Worked example on crystals that contain titanium: mean nearest-neighbour distance, elastic constant C44, density and bulk modulus

Using the unnamed code with HSE06, the mean nearest-neighbour distance, elastic constant C44, density and bulk modulus were calculated for each of 7 crystals that contain titanium, and the table records the results.

| crystal | structure | mean nearest-neighbour distance (Å) | C44 (GPa) | density (g/cm³) | bulk modulus (GPa) |
|---|---|---|---|---|---|
| TiMo3N4 | P-3m1 | 2.136 | 243.97 | 8.40 | 371.91 |
| Ti3VC4 | I4/mmm | 2.117 | 217.16 | 5.24 | 294.02 |
| TiRh7 | Fm-3m | 2.679 | 212.55 | 11.72 | 278.65 |
| Ti3MoN4 | P-6m2 | 2.123 | 176.32 | 6.40 | 317.88 |
| TiPtGe | half-Heusler | 2.568 | 94.71 | 10.05 | 174.03 |
| Ti2In | P6_3/mmc | 2.763 | 59.38 | 6.38 | 118.63 |
| Ti2N2O | I4/mmm | 1.876 | 31.75 | 3.33 | 190.42 |

On the whole, the bulk modulus was higher where the elastic constant C44 was higher. This did not hold for Ti3VC4 and Ti3MoN4. Although the elastic constant C44 was higher for Ti3VC4 (217.16 GPa) than for Ti3MoN4 (176.32 GPa), the bulk modulus of Ti3VC4 (294.02 GPa) was lower than that of Ti3MoN4 (317.88 GPa). At one end of the range stood TiMo3N4, with an elastic constant C44 of 243.97 GPa, the highest elastic constant C44 in the table. At the other end stood Ti2N2O, with 31.75 GPa.